Formation energy, volume per atom and density for a set of crystals of three elements

For this exercise I calculated the formation energy, volume per atom and density of 7 crystals of three elements with PBEsol, running VASP, and collected the results in the table below. I did not calculate the mean atomic mass. It comes directly from the chemical formula.

```json
[
  {"crystal": "ZnAl5O8 (F-43m)", "formation energy (eV/atom)": -2.717, "volume per atom (Å³)": 9.6, "density (g/cm³)": 4.0, "mean atomic mass (u)": 23.45},
  {"crystal": "AlBiO3 (P4mm)", "formation energy (eV/atom)": -2.199, "volume per atom (Å³)": 11.7, "density (g/cm³)": 8.1, "mean atomic mass (u)": 56.79},
  {"crystal": "Tl3GeF7 (P4/mbm)", "formation energy (eV/atom)": -2.124, "volume per atom (Å³)": 17.0, "density (g/cm³)": 7.3, "mean atomic mass (u)": 74.43},
  {"crystal": "Nb2AsP (Imm2)", "formation energy (eV/atom)": -0.921, "volume per atom (Å³)": 16.3, "density (g/cm³)": 7.4, "mean atomic mass (u)": 72.93},
  {"crystal": "Al4Ni3Rh (Im-3m)", "formation energy (eV/atom)": -0.749, "volume per atom (Å³)": 12.2, "density (g/cm³)": 6.6, "mean atomic mass (u)": 48.36},
  {"crystal": "ZrZn2Al (P4/mmm)", "formation energy (eV/atom)": -0.418, "volume per atom (Å³)": 16.2, "density (g/cm³)": 6.4, "mean atomic mass (u)": 62.24},
  {"crystal": "W2Si3C5 (R3m)", "formation energy (eV/atom)": 0.116, "volume per atom (Å³)": 11.2, "density (g/cm³)": 7.6, "mean atomic mass (u)": 51.20}
]
```

The volume per atom ranges from 9.6 Å³ for ZnAl5O8 up to 17.0 Å³ for Tl3GeF7. I see a tendency for volume per atom and mean atomic mass to go up together, with some exceptions. There are exceptions, such as Al4Ni3Rh and AlBiO3: Al4Ni3Rh has the larger volume per atom (12.2 Å³ against 11.7 Å³), yet its mean atomic mass is lower (48.36 u against 56.79 u).